This table covers 16 point defects in crystals that contain nitrogen. Their maximum atomic spin moment and maximum gap near the Fermi level were obtained from calculations with HSE06 in the unnamed code. The crystal structures were relaxed beforehand with PBEsol.

```
crystal,crystal structure,defect,max. spin moment of an atom (μB),max. gap near the Fermi level (eV)
AlN,zinc blende,"C-doped, cell of 54 atoms",0.4,3.27
ScAl2N3,P6_3mc,"Hg-doped, cell of 36 atoms",0.2,3.12
BN,wurtzite,"N interstitial, cell of 37 atoms",0.3,3.00
ScAl2GaN4,Pm,"Zr-doped, +3% biaxial strain in the (010) plane, cell of 32 atoms",0.2,2.80
MgGeN2,R-3m,"far pair of C dopants, cell of 28 atoms",0.3,2.64
ScGaN2,R-3m,"Ga vacancy, cell of 27 atoms",0.3,2.26
Si3N4,P6_3/m,"Sb-doped, cell of 42 atoms",0.2,2.18
B6PN5,P31m,"B vacancy (next to 3 N), cell of 35 atoms",0.2,2.06
Mg3ZnSi4N8,P1,"N vacancy (site 4 of 8), cell of 31 atoms",0.1,1.85
Sc2GaInN4,P2_1/m,"Cd-doped, cell of 32 atoms",0.2,1.68
ScInN2,P4/mmm,"Sc vacancy, cell of 31 atoms",0.1,1.29
AlGa3In2N6,P3m1,"N vacancy (site 1 of 6), cell of 47 atoms",0.0,1.14
GaAlN2,P3m1,"Al vacancy (site 1 of 3), cell of 47 atoms",0.6,1.07
MgScGaSnN4,Pm,"Si-doped, +3.6% biaxial strain in the (100) plane, cell of 32 atoms",0.2,1.01
AlGa3In4N8,Cm,"Ga vacancy (site 3 of 3), cell of 31 atoms",0.6,0.51
GaIn5N6,P3m1,"In vacancy (site 2 of 5), cell of 35 atoms",0.6,0.34
```

Knowing the maximum gap near the Fermi level of one of these crystals gives little indication of its maximum atomic spin moment. Of the entries, 5 contain indium. Their maximum gap near the Fermi level averages 0.99 eV, against 2.30 eV for the others. Among the crystals listed, C-doped AlN has the largest maximum gap near the Fermi level, at 3.27 eV, and the In vacancy in GaIn5N6 the smallest maximum gap near the Fermi level, at 0.34 eV.